Calculated surface energy and mean nearest-neighbour distance of films that contain oxygen

This table covers 17 films that contain oxygen. For each, it gives the surface energy and mean nearest-neighbour distance. We calculated them with PBEsol in SIESTA.

```
crystal         crystal structure    film  surface energy (J/m²)  mean nearest-neighbour distance (Å)
CsClO4(001)                 F-43m  12.1 Å                  0.090                                 1.78
CsReO4(001)              I4_1/amd  14.7 Å                  0.182                                 1.96
RbBrO3(11-20)                 R3m   9.2 Å                  0.230                                 1.95
Ga2O3(100)                   C2/m  11.9 Å                  0.690                                 1.88
Li2O(111)            antifluorite   8.0 Å                  0.695                                 2.00
TiO2(100)                P4_2/mnm   4.6 Å                  0.843                                 1.82
ZnCdO2(11-20)                 R3m   8.4 Å                  0.944                                 1.98
ZrO2(100)                P4_2/nmc   3.6 Å                  1.058                                 1.99
PtO(101)                 P4_2/mmc   8.0 Å                  1.162                                 2.00
LiGaO2(001)              I4_1/amd   6.4 Å                  1.298                                 1.99
CrAg2O2(10-10)              P-3m1   7.6 Å                  1.309                                 2.04
ZnO(110)              zinc blende   8.1 Å                  1.321                                 1.92
MoO2(001)                P4_2/mnm   8.0 Å                  1.410                                 1.90
SiO2(100)                  rutile   4.2 Å                  1.543                                 1.71
SnO2(100)                    Pbcn   9.6 Å                  1.781                                 2.04
WO2(100)                   rutile  10.0 Å                  1.948                                 1.93
LiAlO2(11-20)                R-3m   9.8 Å                  2.447                                 1.91
```

There is no clear trend between the surface energy and the mean nearest-neighbour distance among these crystals. The surface energy is highest for LiAlO2(11-20), at 2.447 J/m². It is lowest for CsClO4(001), at 0.090 J/m².